Crystals that contain silicon: calculated density and density of states near the Fermi level

For 19 crystals that contain silicon, the density and density of states near the Fermi level were obtained from r2SCAN calculations in VASP 6.6.1 and are collected in the following table.

| crystal | structure | density (g/cm³) | DOS within 0.2 eV of the Fermi level (states/eV per atom) |
|---|---|---|---|
| Co3SiSn3 | Cm | 8.0 | 0.53 |
| Si4GeC3 | P-43m | 3.6 | 0.11 |
| CoIrSi2 | Pmn2_1 | 9.9 | 0.35 |
| SiGe4C3 | P3m1 | 4.8 | 0.18 |
| PtSi | P4/nmm | 12.8 | 0.12 |
| SiGePb2 | C2/m | 7.0 | 0.35 |
| Si2Ge3Pb2C | Pm | 6.4 | 0.10 |
| Co2PdSi6 | P-3m1 | 5.4 | 0.24 |
| Si5GeC4 | I-4m2 | 3.6 | 0.14 |
| NiSi | P6_3/mmc | 4.8 | 0.42 |
| TiSi2 | I4/mmm | 4.1 | 0.67 |
| NbVSiN | R3m | 6.2 | 0.90 |
| CdPtSi | half-Heusler | 9.8 | 0.40 |
| TaSiGe2 | P-4m2 | 6.3 | 0.74 |
| NiIr2Si6 | I4/mmm | 7.8 | 0.25 |
| Hf2Ru3MoSi3 | Amm2 | 10.4 | 0.55 |
| PtRuSiGe | Pm | 11.1 | 0.10 |
| Au3Si | Fm-3m | 14.9 | 0.18 |
| VWSi4 | Cmmm | 7.4 | 0.30 |

A mean density of states near the Fermi level of 0.13 states/eV per atom is obtained for the 4 crystals that contain carbon, and one of 0.41 states/eV per atom for the remaining crystals. Within this set, the density of states near the Fermi level and the density appear to be unrelated.